Table of maximum atomic spin moments for crystals of four elements

Here are 9 crystals of four elements with their maximum atomic spin moments. The values come from rSCAN calculations run in GPAW. These runs start from structures that PBEsol had already relaxed. The mean atomic mass column isn't a calculated result. It follows directly from the formula.

```json
[
  {"crystal": "Mn2Al2SiGe", "structure": "P4mm", "mean atomic mass (u)": 44, "max. spin moment of an atom (μB)": 2.092},
  {"crystal": "TiFe2BiO6", "structure": "R3", "mean atomic mass (u)": 46, "max. spin moment of an atom (μB)": 3.743},
  {"crystal": "TiSi2SnC2", "structure": "P3m1", "mean atomic mass (u)": 41, "max. spin moment of an atom (μB)": 0.262},
  {"crystal": "TiWCN", "structure": "P3m1", "mean atomic mass (u)": 64, "max. spin moment of an atom (μB)": 0.560},
  {"crystal": "Cr4AlCuS8", "structure": "F-43m", "mean atomic mass (u)": 40, "max. spin moment of an atom (μB)": 2.788},
  {"crystal": "Fe2BiAsO6", "structure": "R3", "mean atomic mass (u)": 49, "max. spin moment of an atom (μB)": 3.987},
  {"crystal": "Fe2BiSbO6", "structure": "R3", "mean atomic mass (u)": 54, "max. spin moment of an atom (μB)": 3.955},
  {"crystal": "ScMn2BiO6", "structure": "R3", "mean atomic mass (u)": 46, "max. spin moment of an atom (μB)": 4.015},
  {"crystal": "MnGa4FeO8", "structure": "F-43m", "mean atomic mass (u)": 37, "max. spin moment of an atom (μB)": 4.364}
]
```

Mean atomic mass and maximum atomic spin moment show no clear connection in this set of crystals. 5 of the crystals contain oxygen. Their maximum atomic spin moment averages 4.013 μB, while the others come to 1.425 μB. The largest maximum atomic spin moment belongs to MnGa4FeO8 (4.364 μB), the smallest to TiSi2SnC2 (0.262 μB).